Computed shear modulus, lattice parameter a, bulk modulus and Debye temperature for crystals of space group R32

For 17 crystals of space group R32, the table lists shear modulus, lattice parameter a, bulk modulus and Debye temperature. These are calculated values, obtained with r2SCAN in the unnamed plane-wave code.

| crystal | shear modulus (GPa) | a (Å) | bulk modulus (GPa) | elastic Debye temperature (K) |
|---|---|---|---|---|
| AlGaO3 | 129 | 4.8758 | 246 | 785.1 |
| TaMo2N3 | 197 | 5.0147 | 363 | 641.1 |
| Ta2WN3 | 217 | 5.0477 | 373 | 566.3 |
| TaW2N3 | 199 | 4.9988 | 386 | 541.1 |
| ScInO3 | 75 | 5.4098 | 184 | 529.4 |
| GaInO3 | 81 | 5.2680 | 202 | 511.1 |
| YGaO3 | 68 | 5.3824 | 180 | 503.5 |
| YInO3 | 64 | 5.6270 | 161 | 450.6 |
| ZnSnO3 | 61 | 5.2635 | 179 | 446.6 |
| Ti3Al2Mo3 | 63 | 7.1014 | 168 | 416.6 |
| CdSnO3 | 54 | 5.5688 | 161 | 390.2 |
| W5Mo3 | 126 | 7.1348 | 297 | 375.4 |
| Nb3Al2W3 | 89 | 7.1881 | 211 | 369.7 |
| Ta3Al2W3 | 93 | 7.1851 | 220 | 332.1 |
| GaInS3 | 30 | 6.3886 | 89 | 312.0 |
| Ti3W5 | 45 | 7.0938 | 229 | 241.8 |
| GaInSe3 | 20 | 6.7326 | 70 | 214.6 |

The table suggests that the lattice parameter a tends to be smaller in crystals whose Debye temperature is higher, at least as a rule. The trend breaks down for Nb3Al2W3 and GaInSe3. Although Nb3Al2W3 has the higher Debye temperature of the two (369.7 K and 214.6 K), its lattice parameter a is larger than that of GaInSe3 (7.1881 Å and 6.7326 Å). AlGaO3 has the highest Debye temperature in the table, at 785.1 K, and GaInSe3 the lowest, at 214.6 K.